Results for films that contain nitrogen: mean nearest-neighbour distance, density of states near the Fermi level and work function

For 7 films that contain nitrogen, mean nearest-neighbour distance, density of states near the Fermi level and work function were calculated with r2SCAN+rVV10 in the unnamed plane-wave code. The table sums up what came out.

```
crystal        crystal structure    film  mean nearest-neighbour distance (Å)  DOS within 0.2 eV of the Fermi level (states/eV per atom)  work function (eV)
ZrHfTiN3(010)               Imm2   6.7 Å                                2.152                                                        0.3                 2.4
WMoN2(11-20)                P3m1   4.4 Å                                1.960                                                        0.4                 3.6
NbN(10-10)             NiAs type  10.3 Å                                2.167                                                        0.4                 3.9
ZrTi5N6(100)                C2/m  19.2 Å                                2.093                                                        0.4                 2.9
RuWN(100)                 P4/nmm   7.0 Å                                2.179                                                        0.6                 4.7
MgSc2N(10-10)           P6_3/mmc  13.9 Å                                2.414                                                        0.9                 3.3
V8N(100)                P4_2/mnm   8.6 Å                                2.196                                                        1.0                 4.9
```

In most cases a higher density of states near the Fermi level goes along with a larger mean nearest-neighbour distance. The trend breaks for WMoN2(11-20) and ZrHfTiN3(010). With 0.4 states/eV per atom against 0.3 states/eV per atom, the density of states near the Fermi level of WMoN2(11-20) is higher, while its mean nearest-neighbour distance of 1.960 Å is smaller than the 2.152 Å of ZrHfTiN3(010). The highest density of states near the Fermi level in the table belongs to V8N(100), at 1.0 states/eV per atom, and the lowest to ZrHfTiN3(010), at 0.3 states/eV per atom.